Calculated band gaps across crystals that contain tellurium

We calculated the band gaps of 7 crystals that contain tellurium. The method was HSE06, and the program was the unnamed code. The results fill the table below. The atom positions and cell shapes come from an earlier relaxation with r2SCAN. Unlike the other values, the mean atomic mass is fixed by the formula alone.

| crystal | band gap (eV) | mean atomic mass (u) |
|---|---|---|
| GeBi2Te4 (I-4m2) | 0.2 | 143.0 |
| GeSb2Te4 (I-4m2) | 0.0 | 118.1 |
| PdTe (NiAs type) | 0.0 | 117.0 |
| ReTeS (F-43m) | 0.6 | 115.3 |
| ZnTe (wurtzite) | 2.3 | 96.5 |
| Sc2GeTe4 (I-4m2) | 0.8 | 96.1 |
| Zn3BeTe4 (P-43m) | 2.7 | 89.4 |

On average, the band gap is 0.3 eV for the 3 crystals that contain germanium, and 1.4 eV for the others. There is a clear trend. A larger band gap tends to come with a lower mean atomic mass. A few crystals may break it. The tendency does not hold for GeBi2Te4 and PdTe. With 0.2 eV against 0.0 eV, GeBi2Te4 has the larger band gap, but with 143.0 u against 117.0 u, its mean atomic mass is higher.